**Results for sheets that contain tellurium: effective electron mass and minimum direct gap**

Listed below are the effective electron mass and minimum direct gap of 9 sheets that contain tellurium, each computed at the GLLB-SC level with GPAW. Structural relaxation had been carried out beforehand with r2SCAN+D3(BJ), and those structures were used without change.

```
crystal	form	electron mass (mₑ)	minimum direct gap (eV)
GaTe	single layer	0.32	2.332
W2TeS3	single layer	0.42	2.212
W2TeSe2S	single layer	0.42	2.021
Bi3SbTe6	single layer	0.11	1.833
MoTeSe	single layer	0.51	1.775
WMoTe2S2	2 layers	0.48	1.755
Ga2TeSe	2 layers	0.17	1.710
BiSbTe3	2 layers	0.11	0.985
WTeSe	3 layers	0.36	0.806
```

Within this table, the effective electron mass could not be predicted from the minimum direct gap. Among these crystals, the minimum direct gap reached its maximum of 2.332 eV for GaTe and its minimum of 0.806 eV for WTeSe.